# Calculated density of states near the Fermi level and net spin moment per atom of films that contain aluminium

The table lists the density of states near the Fermi level and net spin moment per atom of 19 films that contain aluminium, calculated with r2SCAN in the unnamed code. The crystal structures were relaxed beforehand with PBE.

| crystal | crystal structure | film | DOS within 0.2 eV of the Fermi level (states/eV per atom) | net moment per atom (μB) |
|---|---|---|---|---|
| AlFeCo2(110) | – | 8 Å, Al at the surface | 0.313 | 1.41 |
| Al6Co2Cu4Pt3(001) | – | 13 Å, Co at the surface | 0.339 | 0.21 |
| Al2CoCu(110) | P4/mmm | 8.2 Å | 0.348 | 0.18 |
| Al2CoNi(110) | P4/mmm | 10.2 Å | 0.441 | 0.17 |
| TiAl5Co(001) | – | 13 Å, Ti at the surface | 0.473 | 0.08 |
| Al3Co3Ni2Pt2(11-20) | – | 8 Å, Co at the surface | 0.492 | 0.66 |
| Al2Fe3Ni5(101) | – | 10 Å, Al at the surface | 0.519 | 1.12 |
| Mn4Al6Co5Ni5(110) | – | 10 Å, Mn at the surface | 0.520 | 1.05 |
| Al6Co5Ni5Cu4(110) | – | 10 Å, Cu at the surface | 0.524 | 0.29 |
| Mn2AlAs(100) | P2_1 | 9.4 Å | 0.538 | 1.46 |
| Al3Ni2Pt2Ru3(11-20) | – | 8 Å, Ru at the surface | 0.560 | 0.08 |
| Mn2AlSb(100) | – | 10 Å, Sb at the surface | 0.601 | 1.57 |
| Mn4Al2PbSb(100) | – | 10 Å, Pb at the surface | 0.604 | 1.61 |
| MnAlNiSi(110) | F-43m | 8.0 Å | 0.619 | 0.75 |
| Mn4Al2BiSb(100) | – | 10 Å, Bi at the surface | 0.620 | 1.61 |
| Ti2AlGa(110) | – | 8 Å, Ga at the surface | 0.645 | 0.40 |
| AlFe6AsN2(100) | I-42m | 5.2 Å | 0.655 | 1.41 |
| TiAl2CoPt2(010) | Amm2 | 3.9 Å | 0.748 | 0.07 |
| Ti2AlPt(110) | – | 8 Å, Pt at the surface | 0.835 | 0.35 |

For the 3 crystals that contain antimony, the net spin moment per atom averages 1.60 μB. For the remaining crystals it averages 0.61 μB. Sorting by net spin moment per atom gives no clear order in the density of states near the Fermi level.